Table of crystals of space group Imm2 with computed densities of states near the Fermi level

For 17 crystals of space group Imm2, we calculated densities of states near the Fermi level with PBEsol as implemented in SIESTA 5.4.2, and the results are collected below. Before these calculations, the crystal structures were relaxed with a different method, PBE. The formula alone gives the mean atomic mass, so that column does not depend on the calculations.

```
crystal      mean atomic mass (u)  DOS within 0.2 eV of the Fermi level (states/eV per atom)
CoNiCu                      60.39                                                       1.21
VNiPd                       72.02                                                       0.91
VNiPt                      101.57                                                       0.83
CrNiTe2                     91.47                                                       0.76
HfTiNbO6                    46.14                                                       0.71
TiNb3N4                     47.83                                                       0.44
Al2NiCu                     44.05                                                       0.39
ZrHfNbN3                    67.44                                                       0.32
Al2CuAg                     56.34                                                       0.25
TaNbAsP                     94.94                                                       0.18
HfNbSiO6                    43.94                                                       0.15
Ta2AsP                     116.95                                                       0.14
Si2C                        22.73                                                       0.14
HfNbSnO6                    54.01                                                       0.14
Ga2In3As2N3                 67.58                                                       0.13
HfNbGeO6                    48.89                                                       0.10
Si2Ge2SnC                   55.36                                                       0.02
```

There is no obvious pattern linking the mean atomic mass to the density of states near the Fermi level in these results. Of all entries, CoNiCu has the highest density of states near the Fermi level, at 1.21 states/eV per atom, and Si2Ge2SnC the lowest, at 0.02 states/eV per atom.